## Crystals that contain palladium: minimum optical phonon frequency, volume per atom, shear modulus and elastic constant C12

Below are the minimum optical phonon frequency, volume per atom, shear modulus and elastic constant C12 of 10 crystals that contain palladium. All values were calculated with PET-MAD-S 1.6 using UPET.

\begin{tabular}{lrrrr}
\hline
crystal & min. optical phonon at Γ (cm⁻¹) & volume per atom (Å³) & shear modulus (GPa) & C12 (GPa) \\
\hline
PdPt4 (R-3m) & 30 & 15.3 & 32 & 184 \\
CuAuPdSn2 (P3m1) & 32 & 18.9 & 19 & 89 \\
PdTe2 (Pa-3) & 52 & 25.3 & 16 & 58 \\
Pd2Pb3 (P-3m1) & 52 & 24.0 & 13 & 55 \\
InPd5 (R32) & 72 & 15.7 & 40 & 131 \\
PdPtPbSb (P3m1) & 76 & 21.5 & 28 & 88 \\
InPd7 (Fm-3m) & 82 & 15.4 & 42 & 141 \\
ZnAl4Pd (R-3m) & 95 & 17.3 & 52 & 62 \\
LaPd3 (Cu3Au type) & 95 & 18.5 & 44 & 77 \\
PdPtSi (half-Heusler) & 171 & 15.3 & 54 & 142 \\
\hline
\end{tabular}

The minimum optical phonon frequency is highest for PdPtSi and lowest for PdPt4, with values of 171 cm⁻¹ and 30 cm⁻¹. On the whole, the minimum optical phonon frequency follows the shear modulus upward, although some crystals may not fit the trend. Compare PdPt4 with PdTe2. The shear modulus is higher for PdPt4 (32 GPa against 16 GPa), but the minimum optical phonon frequency of PdPt4 is lower (30 cm⁻¹ against 52 cm⁻¹).